# Computed mean nearest-neighbour distance and transverse speed of sound for crystals that contain iron

The table lists the mean nearest-neighbour distance and transverse speed of sound of 15 crystals that contain iron, calculated with SevenNet-0 in SevenNet 0.13.0.

| crystal | structure | mean nearest-neighbour distance (Å) | transverse speed of sound (km/s) |
|---|---|---|---|
| MnFe2CoB2 | Cm | 2.088 | 3.44 |
| InFeO3 | R-3 | 2.038 | 3.16 |
| MnFe2Ni3B6 | Amm2 | 1.947 | 2.96 |
| Nb2Fe3Mo | R-3m | 2.593 | 2.58 |
| Fe4Ni | Fmmm | 2.440 | 2.50 |
| Li4FeF7 | F-43m | 1.876 | 2.38 |
| ZnCrGaFe | P4mm | 2.527 | 2.37 |
| Fe2Co3Ni6Pt | Pm | 2.452 | 2.36 |
| VFeCoNi | Pmmm | 2.454 | 2.30 |
| FePd | R-3m | 2.656 | 2.25 |
| Fe2Co3Ni2Pt7 | P4mm | 2.631 | 1.99 |
| La2FeMoSi2 | P-4m2 | 2.656 | 1.98 |
| GaFe2Sb | P2_1 | 2.473 | 1.79 |
| HfFePb | P-62m | 2.745 | 1.46 |
| FeMo7 | Im-3m | 2.718 | 1.31 |

In the table, FeMo7 has the lowest transverse speed of sound, 1.31 km/s, and MnFe2CoB2 the highest, 3.44 km/s. Across the table, the transverse speed of sound largely falls as the mean nearest-neighbour distance rises. Nb2Fe3Mo and Fe2Co3Ni6Pt do not follow this: Nb2Fe3Mo has the larger mean nearest-neighbour distance (2.593 Å against 2.452 Å), but its transverse speed of sound is higher (2.58 km/s against 2.36 km/s).